Each of the 10 crystals of two elements in the table has its elastic constant C33, c-axis thermal expansion coefficient at 300 K and elastic constant C13 from a calculation with PBEsol, run in Quantum ESPRESSO.

```
crystal  structure  C33 (GPa)  c-axis thermal expansion coefficient at 300 K (×10⁻⁶/K)  C13 (GPa)
Na3As     P6_3/mmc       56.1                                                    18.97       6.00
GeTe           R3m       56.8                                                     8.04      25.93
AlN       wurtzite      357.5                                                     2.62     107.17
RhTe     NiAs type      233.8                                                     4.28     108.54
VP       NiAs type      377.9                                                     3.60     173.40
ZrB2        P6/mmm      455.6                                                     5.93     128.62
Na3P      P6_3/mmc       62.0                                                    19.09       6.83
HfPd2       I4/mmm      283.3                                                    11.58     136.74
YAu2        I4/mmm      225.4                                                    10.13      86.50
BaSi2    CdI2 type       78.9                                                     6.72      34.77
```

Of all entries, Na3P shows the largest c-axis thermal expansion coefficient at 300 K and AlN the smallest c-axis thermal expansion coefficient at 300 K. Crystals with a larger c-axis thermal expansion coefficient at 300 K mostly have a lower elastic constant C33. HfPd2 and BaSi2 go against the tendency. With 11.58 ×10⁻⁶/K against 6.72 ×10⁻⁶/K, the c-axis thermal expansion coefficient at 300 K of HfPd2 is larger, while its elastic constant C33, 283.3 GPa, is higher than that of BaSi2, 78.9 GPa.